## Calculated band gaps for crystals that contain indium

Calculated values of band gaps follow for 9 crystals that contain indium. Method: G0W0@PBEsol. Program: VASP. Structures were not relaxed in these runs. They had been relaxed earlier with PBE. Mean atomic mass is included for reference. It is derived from the formula alone.

```
crystal    structure  band gap (eV)  mean atomic mass (u)
Ga3InN4         P3m1          1.270                  47.5
AlIn3P4         Amm2          1.472                  61.9
GaIn2AsP2       Imm2          0.856                  72.7
Sc3InO6           R3          5.268                  34.6
AlGaInP3        P3m1          1.661                  50.7
Al3InN4        P-6m2          3.216                  31.5
AlInO3           R3c          3.848                  38.0
ScGaIn2N4       P3m1          1.394                  50.0
Y2ScInN4       I-4m2          1.667                  49.2
```

Sc3InO6 has the largest band gap in the table, at 5.268 eV. GaIn2AsP2 has the smallest, at 0.856 eV. In most cases, a larger band gap goes with a lower mean atomic mass.

An exception: AlGaInP3 has a larger band gap than Ga3InN4 (1.661 eV, 1.270 eV), but a higher mean atomic mass (50.7 u, 47.5 u). Mean band gap: 1.295 eV for the 4 crystals that contain gallium, 3.094 eV for the rest.

Not every crystal here is known to be possible to make. Some exist only on paper. Calculations of this kind do not settle that.